Calculated values of the mean nearest-neighbour distance, formation energy and density of states near the Fermi level follow for 9 crystals that contain carbon. The method is PBEsol, and the program is GPAW. The mean atomic mass comes from the formula alone, not from the calculations.

| crystal | structure | mean nearest-neighbour distance (Å) | formation energy (eV/atom) | DOS within 0.2 eV of the Fermi level (states/eV per atom) | mean atomic mass (u) |
|---|---|---|---|---|---|
| TaVC2 | R3m | 1.978 | 0.0776 | 0.56 | 63.98 |
| VRuCN | P3m1 | 2.044 | −0.2793 | 0.51 | 44.51 |
| TiTa3Al2C2 | P3m1 | 2.319 | −0.6413 | 0.34 | 83.59 |
| TiTa2VC4 | Pmmm | 2.165 | −0.6917 | 0.37 | 63.59 |
| Ti3MoC4 | I4/mmm | 2.139 | −0.7396 | 0.30 | 35.95 |
| ZrTiC2 | R-3m | 2.222 | −0.8710 | 0.15 | 40.78 |
| FeCO3 | R-3c | 1.457 | −1.2080 | 0.89 | 23.17 |
| Hf4CN2 | I4/mmm | 2.231 | −1.3951 | 0.46 | 107.71 |
| ZrHf2CN2 | I4/mmm | 2.263 | −1.6380 | 0.24 | 81.37 |

Highest value of density of states near the Fermi level: FeCO3, 0.89 states/eV per atom. Lowest value: ZrTiC2, 0.15 states/eV per atom. In most cases, a crystal whose mean nearest-neighbour distance is larger has a lower density of states near the Fermi level. TiTa3Al2C2 and ZrTiC2 run against this tendency. TiTa3Al2C2 has the larger mean nearest-neighbour distance, 2.319 Å against 2.222 Å, but its density of states near the Fermi level, 0.34 states/eV per atom, is higher than the 0.15 states/eV per atom of ZrTiC2. ZrTiC2 and Hf4CN2 have nearly the same mean nearest-neighbour distance (2.222 Å and 2.231 Å) but clearly different values of density of states near the Fermi level (0.15 states/eV per atom and 0.46 states/eV per atom). The 4 crystals that contain titanium have a mean density of states near the Fermi level of 0.29 states/eV per atom. The others have a mean of 0.53 states/eV per atom.